**Outward shift of the neighbours and maximum gap near the Fermi level in point defects in crystals that contain calcium**

Here we collect the outward shift of the neighbours and maximum gap near the Fermi level of 10 point defects in crystals that contain calcium. The values come from calculations with PBEsol, run in VASP.

```
crystal   crystal structure                                                                   defect  mean outward shift of neighbours (Å)  max. gap near the Fermi level (eV)
CaMg3H8                Immm                               Mg vacancy (site 1 of 2), cell of 23 atoms                                 0.371                               0.268
CaMg2Bi2              P-3m1                                      Bi-on-Mg antisite, cell of 30 atoms                                 0.238                               0.206
CaMgO4               P2_1/c                                      Ca-on-Mg antisite, cell of 24 atoms                                 0.158                               3.267
CaF2               fluorite                                             Ca vacancy, cell of 47 atoms                                 0.149                               7.199
CaCdF4                 R-3m                      F vacancy (next to 3 Ca and 1 Cd), cell of 23 atoms                                 0.085                               3.774
Ca4Sb2O              I4/mmm                                              O vacancy, cell of 34 atoms                                 0.054                               0.562
CaZn2P2                C2/m  Ca vacancy, +1.5% biaxial strain in the (10-10) plane, cell of 29 atoms                                 0.005                               0.654
CaZnO2                 P3m1                                O vacancy (site 5 of 6), cell of 35 atoms                                −0.008                               0.935
CaMg5Te6                 Cm                        Mg-on-Te antisite (site 6 of 6), cell of 24 atoms                                −0.103                               1.170
CaSeO4               I4_1/a                                              O vacancy, cell of 23 atoms                                −0.111                               2.891
```

In this set, the maximum gap near the Fermi level does not follow the outward shift of the neighbours in any clear way. The Ca vacancy in CaF2 has the largest maximum gap near the Fermi level in the table, 7.199 eV. The Bi-on-Mg antisite in CaMg2Bi2 has the smallest, 0.206 eV.